For 18 point defects in crystals that contain nitrogen, the table gives the defect formation energy, outward shift of the neighbours and maximum gap near the Fermi level as calculated with PBEsol in VASP.

| crystal | crystal structure | defect | defect formation energy (eV) | mean outward shift of neighbours (Å) | max. gap near the Fermi level (eV) |
|---|---|---|---|---|---|
| Sc3InN4 | I4/mmm | Sc-on-In antisite, cell of 32 atoms | -4.8 | -0.058 | 0.4 |
| Si2GeSn3N8 | Pm | Si-on-Sn antisite (site 1 of 3), cell of 28 atoms | -3.2 | -0.247 | 1.4 |
| Sc2AlIn2N5 | R3m | Al-on-In antisite (site 1 of 2), cell of 40 atoms | -2.3 | -0.134 | 0.9 |
| AlIn5N6 | P3m1 | N vacancy (site 5 of 6), cell of 35 atoms | 1.6 | -0.086 | 0.5 |
| YAl2GaN4 | P-42m | Ga-on-Al antisite, cell of 32 atoms | 1.6 | 0.055 | 1.7 |
| Si3GeSn2N8 | Pm | Ge-on-Si antisite (site 2 of 3), cell of 28 atoms | 2.1 | 0.083 | 1.8 |
| ScGaN2 | P3m1 | Ga-on-Sc antisite, cell of 36 atoms | 2.2 | -0.105 | 2.1 |
| Si3Ge3N8 | R3 | Ge-on-Si antisite, cell of 28 atoms | 2.3 | 0.090 | 2.9 |
| Al2PN | R3m | Al vacancy (3-fold site), cell of 27 atoms | 2.9 | 0.484 | 0.3 |
| Zr2SN2 | P6_3/mmc | N vacancy, cell of 29 atoms | 3.0 | 0.052 | 0.5 |
| Sc5Al2N7 | C2/m | N vacancy (site 2 of 4), cell of 41 atoms | 3.3 | 0.074 | 0.5 |
| Sc3In2N5 | R-3m | N vacancy (next to 6 Sc), cell of 29 atoms | 3.8 | 0.100 | 0.6 |
| Al2GaN3 | P-3m1 | N vacancy (next to 3 Al and 3 Ga), cell of 23 atoms | 4.2 | -0.019 | 1.3 |
| Ge2SnN4 | Imma | Ge vacancy (6-fold site), cell of 27 atoms | 5.4 | 0.461 | 1.1 |
| HfSi2Ge2SnN8 | P1 | Ge vacancy (site 1 of 2), cell of 27 atoms | 6.0 | 0.356 | 1.1 |
| Al3BN4 | P-42m | Al vacancy (site 1 of 2), +2.4% biaxial strain in the (001) plane, cell of 31 atoms | 8.1 | 0.183 | 2.4 |
| Ga3AlN4 | P-43m | Al vacancy, cell of 31 atoms | 9.3 | 0.225 | 1.7 |
| Si2GeN4 | P2_1/m | Si vacancy (site 1 of 2), cell of 27 atoms | 11.9 | 0.093 | 2.9 |

At 0.484 Å, the outward shift of the neighbours of the Al vacancy in Al2PN is the largest in the table. At -0.247 Å, that of the Si-on-Sn antisite in Si2GeSn3N8 is the smallest. Where the defect formation energy is higher, the outward shift of the neighbours is usually larger too. Not all crystals follow this. The Si vacancy in Si2GeN4 has a higher defect formation energy than the Al vacancy in Al2PN (11.9 eV against 2.9 eV) but a smaller outward shift of the neighbours (0.093 Å against 0.484 Å). The defects are neutral, and their energies are for atoms exchanged with the pure elements.